Films that contain arsenic: electron affinity, minimum direct gap and ionisation energy

Calculated values of the electron affinity, minimum direct gap and ionisation energy follow for 6 films that contain arsenic. The method is RPBE+D3, and the program is VASP 6.6.1. The crystal structures had been relaxed with PBE beforehand.

| crystal | crystal structure | film | electron affinity (eV) | minimum direct gap (eV) | ionisation energy (eV) |
|---|---|---|---|---|---|
| K4BeAsP(11-20) | R3m | 14.2 Å | 2.17 | 0.466 | 2.6 |
| Al3AsP2(11-20) | P3m1 | 3.9 Å | 3.63 | 2.326 | 5.8 |
| Ga2SbAs(110) | – | 9 Å, As at the surface | 4.04 | 0.708 | 4.7 |
| Al3In3Sb2AsP3(10-10) | P31m | 6.3 Å | 4.42 | 0.989 | 5.0 |
| AlIn2As2P(010) | Cm | 6.3 Å | 4.45 | 1.025 | 5.1 |
| AlInAsP(11-20) | R3m | 6.2 Å | 4.62 | 0.578 | 5.2 |

- The minimum direct gap ranges from 0.466 eV for K4BeAsP(11-20) to 2.326 eV for Al3AsP2(11-20).
- In most cases, a crystal whose ionisation energy is higher also has a larger minimum direct gap.
- AlInAsP(11-20) and Al3In3Sb2AsP3(10-10) run against this tendency. AlInAsP(11-20) has the higher ionisation energy, 5.2 eV against 5.0 eV, but its minimum direct gap, 0.578 eV, is smaller than the 0.989 eV of Al3In3Sb2AsP3(10-10).